## Calculated density and volume per atom for crystals of space group R-3m

The table lists 7 crystals of space group R-3m together with their density and volume per atom, as calculated with MACE-MPA-0 in MACE. The mean atomic mass in the table follows from the formula alone, so no calculation was needed for it.

| crystal | density (g/cm³) | volume per atom (Å³) | mean atomic mass (u) |
|---|---|---|---|
| Ta6NbC7 | 13.360 | 11.21 | 90.2 |
| HfTa2Nb2C5 | 11.350 | 11.50 | 78.6 |
| ZnAu4 | 16.175 | 17.52 | 170.7 |
| LiDyS2 | 4.740 | 20.45 | 58.4 |
| Li2ICl | 3.250 | 22.51 | 44.1 |
| Na2ICl | 2.981 | 29.01 | 52.1 |
| K2ICl | 2.571 | 38.84 | 60.1 |

Of the crystals in the table, K2ICl has the largest volume per atom, at 38.84 Å³, and Ta6NbC7 the smallest, at 11.21 Å³. Where the volume per atom is larger, the density is usually lower.

A case that breaks the pattern is ZnAu4 next to Ta6NbC7. Its volume per atom is larger, 17.52 Å³ compared with 11.21 Å³, and still its density is higher, 16.175 g/cm³ compared with 13.360 g/cm³. Why is ZnAu4 denser than Ta6NbC7 when it has more volume per atom? Its atoms are heavier, at 170.7 u on average compared with 90.2 u. Density is mean atomic mass over volume per atom, so the heavier atoms settle the matter. The 3 crystals that contain chlorine have a mean volume per atom of 30.12 Å³, compared with 15.17 Å³ for the rest.